The following table holds 6 crystals of space group P2/m together with their band gap and effective hole mass, all calculated by me with GLLB-SC in GPAW 26.7.0. All structures were first relaxed with PBE, and I used them as they were.

```
crystal       band gap (eV)  hole mass (mₑ)
MgSnPb4Se4S2          0.461           0.114
Si3GeO8               5.946           1.472
ZnCdPb6Se8            1.106           0.256
MgSnPb4Se6            0.565           0.120
RuOsAs4               0.790           0.277
SrMgZnN2              2.346           0.472
```

Crystals with a larger band gap mostly have a larger effective hole mass as well. The tendency does not hold for ZnCdPb6Se8 and RuOsAs4: although the band gap of ZnCdPb6Se8 (1.106 eV) is larger than that of RuOsAs4 (0.790 eV), the effective hole mass of ZnCdPb6Se8 (0.256 mₑ) is smaller than that of RuOsAs4 (0.277 mₑ). The 3 crystals that contain lead have a mean effective hole mass of 0.163 mₑ. For the others the mean is 0.740 mₑ.